**Table of formation energy and mean nearest-neighbour distance for crystals that contain titanium**

Below are 7 crystals that contain titanium. Their formation energy and mean nearest-neighbour distance come from calculations with WC in Quantum ESPRESSO.

```json
[
  {"crystal": "Ti3Pd (Pm-3n)", "formation energy (eV/atom)": -0.378, "mean nearest-neighbour distance (Å)": 2.57},
  {"crystal": "ScTiSi (P4/nmm)", "formation energy (eV/atom)": -0.731, "mean nearest-neighbour distance (Å)": 2.71},
  {"crystal": "TiMoSi4 (P4/mmm)", "formation energy (eV/atom)": -0.519, "mean nearest-neighbour distance (Å)": 2.62},
  {"crystal": "TiC (rock salt)", "formation energy (eV/atom)": -0.944, "mean nearest-neighbour distance (Å)": 2.15},
  {"crystal": "TiPt3 (Cu3Au type)", "formation energy (eV/atom)": -0.884, "mean nearest-neighbour distance (Å)": 2.76},
  {"crystal": "TiGeP2O (Cc)", "formation energy (eV/atom)": -0.714, "mean nearest-neighbour distance (Å)": 2.00},
  {"crystal": "Ti3Cu (Pm-3n)", "formation energy (eV/atom)": -0.089, "mean nearest-neighbour distance (Å)": 2.54}
]
```

TiPt3 has the largest mean nearest-neighbour distance in the table, at 2.76 Å. TiGeP2O has the smallest mean nearest-neighbour distance, at 2.00 Å. We see no clear link between the formation energy and the mean nearest-neighbour distance here.